The 9 crystals that contain gold below are listed with their electron–phonon coupling constant and formation energy, computed by PBEsol in the unnamed plane-wave code.

```
crystal  structure  electron–phonon coupling λ  formation energy (eV/atom)
MgAu     CsCl type                       0.369                       -0.60
AuSn        P2_1/m                       0.672                       -0.19
InAu2Sb      P-6m2                       0.482                       -0.16
Au5Sn           C2                       0.438                       -0.06
Au3Pd         Pmm2                       0.126                       -0.05
Ag3Au         Pmm2                       0.164                       -0.03
Cu4AuSn      F-43m                       0.484                       -0.01
CuAu3         Cmmm                       0.199                        0.01
Ag2AuSb      P-3m1                       0.704                        0.10
```

- Within this set, the formation energy gives no useful indication of the electron–phonon coupling constant.
- Crystals that contain tin (3 in the table) average 0.531 in electron–phonon coupling constant, against 0.341 for the others.
- The electron–phonon coupling constant is largest for Ag2AuSb and smallest for Au3Pd, at 0.704 and 0.126 respectively.